## Crystals that contain manganese and their density and Young's modulus

For 10 crystals that contain manganese, we calculated the density and Young's modulus with MACE-MPA-0 as implemented in MACE.

| crystal | structure | density (g/cm³) | Young's modulus (GPa) |
|---|---|---|---|
| La2MnCdO6 | R-3 | 6.7 | 63.3 |
| MnGaNi2 | Heusler | 8.2 | 122.3 |
| Mn2AlSb | P2_1 | 7.1 | 125.5 |
| CaMgMn3O8 | Cm | 4.0 | 132.6 |
| MnFePd2 | Pmmm | 9.2 | 168.1 |
| Mn6ZnHgCN | P4mm | 8.5 | 191.8 |
| Mn2FeNi4Pd | P-4m2 | 8.6 | 200.1 |
| Mn3Co3Ni4 | P4mm | 8.3 | 213.6 |
| Mn5Fe3 | I4/mmm | 8.5 | 228.3 |
| MnFePt6 | I4/mmm | 17.6 | 249.4 |

MnFePt6 shows the highest density, 17.6 g/cm³. At the other end, CaMgMn3O8 has the lowest density, 4.0 g/cm³. On the whole, the density and the Young's modulus rise together, with a higher density mostly matching a higher Young's modulus. The tendency does not hold for MnFePd2 and Mn3Co3Ni4. Although MnFePd2 has a higher density, 9.2 g/cm³ compared with 8.3 g/cm³, its Young's modulus of 168.1 GPa is lower than the 213.6 GPa of Mn3Co3Ni4. A further exception is found for MnGaNi2 relative to CaMgMn3O8. Its density of 8.2 g/cm³ is higher than the value of 4.0 g/cm³ for CaMgMn3O8. Its Young's modulus, however, is lower, at 122.3 GPa compared with 132.6 GPa. For the 4 crystals that contain iron, the mean density is 11.0 g/cm³. The remaining crystals average 7.1 g/cm³.